Computed volume per atom and band gap for a set of crystals of space group P2_1/c

The table holds volume per atom and band gap for 11 crystals of space group P2_1/c. The values come from PBEsol calculations run in VASP 6.6.1. With PBEsol, calculated band gaps tend to fall below measured values.

\begin{tabular}{lrr}
\hline
crystal & volume per atom (Å³) & band gap (eV) \\
\hline
Mn2AsP & 12.457 & 0.000 \\
BiAsO4 & 13.429 & 3.253 \\
Na3LuF6 & 13.974 & 5.504 \\
BaPO3 & 17.333 & 5.186 \\
Pt5Se4 & 18.372 & 0.000 \\
MgCoTe4 & 24.068 & 0.000 \\
BaPS3 & 24.960 & 3.056 \\
Sr3Ge2As4 & 26.867 & 0.695 \\
LiScI2N2 & 27.077 & 0.000 \\
BaPSe3 & 27.804 & 2.043 \\
BaPTe3 & 33.412 & 0.960 \\
\hline
\end{tabular}

Volume per atom does not follow band gap in any clear way across these crystals. Going down the group, each step lowers the band gap: BaPO3 5.186 eV, BaPS3 3.056 eV, BaPSe3 2.043 eV, BaPTe3 0.960 eV.